## Computed mean nearest-neighbour distance and formation energy for crystals that contain cobalt

Here we look at 12 crystals that contain cobalt. For each one, PET-OMat-S calculations in UPET gave the mean nearest-neighbour distance and formation energy shown in the table.

```
crystal,mean nearest-neighbour distance (Å),formation energy (eV/atom)
InCo3AgBi (P-6m2),2.61,0.476
Co3Ru (P-6m2),2.49,0.113
CoPd (Fd-3m),2.66,0.097
CoW (P4/mmm),2.64,0.050
CoIrRu (Imm2),2.61,0.033
Co3Pt2Re3 (P-6m2),2.62,-0.021
Co2Ag2SiGe3 (Pm),2.41,-0.029
Co3InN (Pm-3m),2.09,-0.069
CoNiAs2 (Pnnm),2.42,-0.260
Co2ReWP2 (Pmn2_1),2.23,-0.405
HfCoPtSi2 (Cmme),2.41,-0.761
LaCo2P2 (I4/mmm),2.40,-1.017
```

The largest mean nearest-neighbour distance in the table belongs to CoPd (2.66 Å), the smallest to Co3InN (2.09 Å). Crystals with a larger mean nearest-neighbour distance mostly have a higher formation energy as well. An exception is Co3Pt2Re3: its mean nearest-neighbour distance is larger than that of Co3Ru (2.62 Å against 2.49 Å), yet its formation energy is lower (−0.021 eV/atom against 0.113 eV/atom). With 2.42 Å and 2.40 Å, CoNiAs2 and LaCo2P2 are close in mean nearest-neighbour distance, yet their formation energy is quite different, −0.260 eV/atom and −1.017 eV/atom.